**Computed longitudinal speed of sound and elastic constant C33 of crystals of space group R3m**

We compute the longitudinal speed of sound and elastic constant C33 of 18 crystals of space group R3m with PBEsol, using the unnamed plane-wave code, and collect the results in the table. The formula alone fixes the mean atomic mass, so the calculations do not affect it.

```json
[
  {"crystal": "GeSnSeS", "mean atomic mass (u)": 75.6, "longitudinal speed of sound (km/s)": 4.0, "C33 (GPa)": 58},
  {"crystal": "Sr2ClF3", "mean atomic mass (u)": 44.6, "longitudinal speed of sound (km/s)": 4.3, "C33 (GPa)": 63},
  {"crystal": "CdTe", "mean atomic mass (u)": 120.0, "longitudinal speed of sound (km/s)": 3.2, "C33 (GPa)": 70},
  {"crystal": "SnPb3Te2Se2", "mean atomic mass (u)": 144.2, "longitudinal speed of sound (km/s)": 3.3, "C33 (GPa)": 71},
  {"crystal": "Mg2BeCd2Te5", "mean atomic mass (u)": 92.0, "longitudinal speed of sound (km/s)": 3.5, "C33 (GPa)": 75},
  {"crystal": "SnPbSeS", "mean atomic mass (u)": 109.2, "longitudinal speed of sound (km/s)": 3.8, "C33 (GPa)": 83},
  {"crystal": "Cd3HgSe3S", "mean atomic mass (u)": 100.8, "longitudinal speed of sound (km/s)": 3.5, "C33 (GPa)": 83},
  {"crystal": "CdSnSeS", "mean atomic mass (u)": 85.5, "longitudinal speed of sound (km/s)": 4.0, "C33 (GPa)": 85},
  {"crystal": "GaHgSbTe", "mean atomic mass (u)": 129.9, "longitudinal speed of sound (km/s)": 3.3, "C33 (GPa)": 92},
  {"crystal": "Zn5Hg2Te6S", "mean atomic mass (u)": 109.0, "longitudinal speed of sound (km/s)": 3.4, "C33 (GPa)": 93},
  {"crystal": "Zn3CdSe2S2", "mean atomic mass (u)": 66.3, "longitudinal speed of sound (km/s)": 4.5, "C33 (GPa)": 121},
  {"crystal": "Al3In2As2P3", "mean atomic mass (u)": 55.3, "longitudinal speed of sound (km/s)": 5.5, "C33 (GPa)": 139},
  {"crystal": "Si3Ge11", "mean atomic mass (u)": 63.1, "longitudinal speed of sound (km/s)": 5.5, "C33 (GPa)": 159},
  {"crystal": "HfGeN2", "mean atomic mass (u)": 69.8, "longitudinal speed of sound (km/s)": 5.1, "C33 (GPa)": 222},
  {"crystal": "AlIn3N4", "mean atomic mass (u)": 53.4, "longitudinal speed of sound (km/s)": 6.0, "C33 (GPa)": 293},
  {"crystal": "Ti7TaC4", "mean atomic mass (u)": 47.0, "longitudinal speed of sound (km/s)": 6.4, "C33 (GPa)": 311},
  {"crystal": "GaMo2C", "mean atomic mass (u)": 68.4, "longitudinal speed of sound (km/s)": 6.5, "C33 (GPa)": 353},
  {"crystal": "ZrTi2NbN4", "mean atomic mass (u)": 42.0, "longitudinal speed of sound (km/s)": 8.8, "C33 (GPa)": 478}
]
```

The elastic constant C33 ranges from 58 GPa for GeSnSeS to 478 GPa for ZrTi2NbN4. A higher elastic constant C33 tends to go with a higher longitudinal speed of sound in this set. GaHgSbTe and Sr2ClF3 run against this tendency: GaHgSbTe has the higher elastic constant C33 of the two (92 GPa against 63 GPa), yet its longitudinal speed of sound, 3.3 km/s, is lower than that of Sr2ClF3, 4.3 km/s.